## Table of change in volume per atom, distance to the site's neighbours and density of states near the Fermi level, point defects in crystals that contain nitrogen

For 9 point defects in crystals that contain nitrogen, change in volume per atom, distance to the site's neighbours and density of states near the Fermi level were calculated with PBEsol, using VASP. The results are tabulated below.

| crystal | crystal structure | defect | change in volume (%) | mean distance to neighbours (Å) | DOS within 0.4 eV of the Fermi level (states/eV per atom) |
|---|---|---|---|---|---|
| La3InN | Pm-3m | 25% C | 1.65 | 2.56 | 0.610 |
| HfTi3N2 | Amm2 | 16.7% Sn | 3.99 | 2.41 | 0.543 |
| TiN | rock salt | 25% Zr | 8.04 | 2.16 | 0.416 |
| Zr2HfTiN4 | P2/m | 12.5% W, +1.2% biaxial strain in the (001) plane | -0.55 | 2.27 | 0.380 |
| Zr4Al2CN | P-3m1 | Hf-doped, cell of 32 atoms | -0.30 | 2.21 | 0.377 |
| Cu2NF | P-4m2 | 25% O | -2.93 | 2.02 | 0.363 |
| Zr2HfN3 | P-6m2 | 25% W | -1.21 | 2.20 | 0.302 |
| HfTiCN | R3m | 14.3% O | 0.23 | 2.27 | 0.297 |
| Zr3Hf2CN4 | R-3m | 16.7% Ta | -1.27 | 2.21 | 0.295 |

A larger change in volume per atom generally goes with a higher density of states near the Fermi level, though not in every case. The tendency does not hold for TiN with 25% Zr and La3InN with 25% C. Despite a larger change in volume per atom (8.04 % against 1.65 %), TiN with 25% Zr has a lower density of states near the Fermi level, 0.416 states/eV per atom against 0.610 states/eV per atom. Likewise, HfTiCN with 14.3% O does not follow the tendency when set against Zr2HfTiN4 with 12.5% W. Its change in volume per atom is larger (0.23 % compared with -0.55 %), and still its density of states near the Fermi level is lower (0.297 states/eV per atom compared with 0.380 states/eV per atom). La3InN with 25% C has the highest density of states near the Fermi level, 0.610 states/eV per atom. Zr3Hf2CN4 with 16.7% Ta has the lowest, 0.295 states/eV per atom.